Table of maximum zone-centre phonon frequency without LO shift, minimum optical phonon frequency, volume per atom and density of states near the Fermi level for crystals that contain lanthanum

The maximum zone-centre phonon frequency without LO shift, minimum optical phonon frequency, volume per atom and density of states near the Fermi level given here for 15 crystals that contain lanthanum come from PBE calculations in CP2K 2026.2.

| crystal | structure | max. phonon at Γ, no LO shift (cm⁻¹) | min. optical phonon at Γ (cm⁻¹) | volume per atom (Å³) | DOS within 0.2 eV of the Fermi level (states/eV per atom) |
|---|---|---|---|---|---|
| LaCu2Si2 | I4/mmm | 365.68 | 129.2 | 17.43 | 0.275 |
| LaRhSi3 | I4mm | 352.55 | 124.4 | 18.31 | 0.344 |
| LaRu2Si2 | I4/mmm | 384.18 | 118.8 | 18.10 | 0.445 |
| LaPd2Si2 | I4/mmm | 358.55 | 101.9 | 18.62 | 0.497 |
| LaRuSi | P4/nmm | 347.05 | 97.3 | 21.84 | 0.710 |
| LaSi2 | P6/mmm | 370.49 | 80.2 | 21.87 | 0.642 |
| LaNiAg | P-62m | 192.49 | 77.4 | 21.50 | 0.556 |
| LaMoGe3 | P6_3/mmc | 266.50 | 59.4 | 20.43 | 0.393 |
| La2Sn | P6_3/mmc | 126.48 | 56.4 | 33.14 | 1.648 |
| La2AlPtGe2 | Imm2 | 333.65 | 43.4 | 23.88 | 0.635 |
| LaTi2S4I | P4/mmm | 324.27 | 38.0 | 26.84 | 0.623 |
| LaIn2Sn | P4/mmm | 143.44 | 35.4 | 28.04 | 0.487 |
| LaPt2Sn | P4/mmm | 139.56 | -31.4 | 22.24 | 0.482 |
| LaTiSeO2 | P4/mmm | 384.94 | -156.5 | 16.64 | 0.362 |
| LaNbC2 | P4/mmm | 574.80 | -452.7 | 15.00 | 0.221 |

LaNbC2 has the highest maximum zone-centre phonon frequency without LO shift in the table (574.80 cm⁻¹), La2Sn the lowest maximum zone-centre phonon frequency without LO shift (126.48 cm⁻¹). As a rule, the maximum zone-centre phonon frequency without LO shift is lower where the volume per atom is larger. The tendency fails for LaSi2 compared with LaRhSi3: volume per atom 21.87 Å³ against 18.31 Å³, yet maximum zone-centre phonon frequency without LO shift 370.49 cm⁻¹ against 352.55 cm⁻¹, so its maximum zone-centre phonon frequency without LO shift is higher despite its larger volume per atom.

A negative phonon frequency in the table represents an imaginary mode, so the structure is unstable in its present form.